**Crystals that contain oxygen: volume per atom and minimum optical phonon frequency**

Using PBE in VASP, we obtained the volume per atom and minimum optical phonon frequency of 14 crystals that contain oxygen. The table shows them.

```
crystal             volume per atom (Å³)  min. optical phonon at Γ (cm⁻¹)
CaBi2O4 (Imma)                    17.454                           -110.6
ZnSnO3 (R3c)                      11.753                            103.7
Mg3N2O8 (P2_1/c)                  10.929                            111.5
LiPdClO6 (P312)                   10.816                            108.5
Cs6IBrO2 (P4/mmm)                 41.705                            -62.7
AgO (P2_1/c)                      14.313                             53.0
Sr4Bi2O (I4/mmm)                  32.257                            -55.5
Ta2O5 (I4/mmm)                    19.259                           -174.5
Ba2HfPbO6 (P4/mmm)                15.575                             73.6
GeSnO4 (P-42_1m)                  11.152                            122.6
NaIO4 (I4_1/a)                    15.013                             83.4
Mg3CuO4 (Pm-3m)                    9.559                            204.6
MgZn2O3 (Imm2)                    12.308                            115.7
Ti2O3 (R-3m)                      23.524                             50.9
```

The minimum optical phonon frequency is highest for Mg3CuO4, at 204.6 cm⁻¹, and lowest for Ta2O5, at -174.5 cm⁻¹. Crystals with a larger volume per atom tend to have a lower minimum optical phonon frequency.

Cs6IBrO2 and Ta2O5 go against this trend. The volume per atom of Cs6IBrO2 is larger (41.705 Å³ against 19.259 Å³). Yet its minimum optical phonon frequency is higher: -62.7 cm⁻¹ against -174.5 cm⁻¹. Sr4Bi2O and CaBi2O4 form another counterexample. The volume per atom of Sr4Bi2O is larger (32.257 Å³ against 17.454 Å³), while its minimum optical phonon frequency is higher (-55.5 cm⁻¹ against -110.6 cm⁻¹). For the 3 crystals that contain magnesium, the minimum optical phonon frequency averages 143.9 cm⁻¹. The remaining crystals average 17.5 cm⁻¹.

The table lists phonon frequencies. A negative value stands for an imaginary frequency. Such a mode shows that the structure is unstable in this form.